## Table of electron affinity, band gap and ionisation energy for films that contain arsenic

Each row gives the electron affinity, band gap and ionisation energy of one of 12 films that contain arsenic, as calculated with MS2 in GPAW. All calculations use structures relaxed earlier with PBE.

```
crystal,crystal structure,film,electron affinity (eV),band gap (eV),ionisation energy (eV)
In2SbAs(10-10),–,"8 Å, Sb at the surface",4.029,0.341,4.370
InAs(10-10),–,"8 Å, As at the surface",4.141,0.928,5.069
Zn2As3I(001),C2/c,3.9 Å,3.747,1.415,5.162
Ga4As3P(010),Cm,10.1 Å,4.213,1.020,5.233
GaInSbAs(11-20),P3m1,4.4 Å,3.731,1.620,5.351
GaAs(110),zinc blende,4.1 Å,3.724,1.694,5.418
Al2GaAs2P(010),Cm,8.0 Å,4.156,1.493,5.649
GaAlAs2(11-20),R3m,4.1 Å,3.681,1.986,5.668
Ga2AsP(100),Pmn2_1,5.9 Å,4.512,1.163,5.675
AlGa3As2P2(010),Cm,4.0 Å,3.680,2.072,5.753
AlAs(11-20),wurtzite,8.1 Å,3.784,2.013,5.797
Al4GaAs2P3(100),Imm2,7.9 Å,4.165,1.651,5.816
```

Ionisation energy ranges from 4.370 eV for In2SbAs(10-10) to 5.816 eV for Al4GaAs2P3(100). Ionisation energy and band gap tend to rise together in this table. The tendency fails for Ga2AsP(100) and GaInSbAs(11-20). Although Ga2AsP(100) has the higher ionisation energy (5.675 eV against 5.351 eV), its band gap is smaller (1.163 eV against 1.620 eV). The ionisation energy hardly separates GaAlAs2(11-20) (5.668 eV) from Ga2AsP(100) (5.675 eV). Their band gap does: 1.986 eV against 1.163 eV. The mean ionisation energy is 4.930 eV among the 3 crystals that contain indium and 5.575 eV among the rest.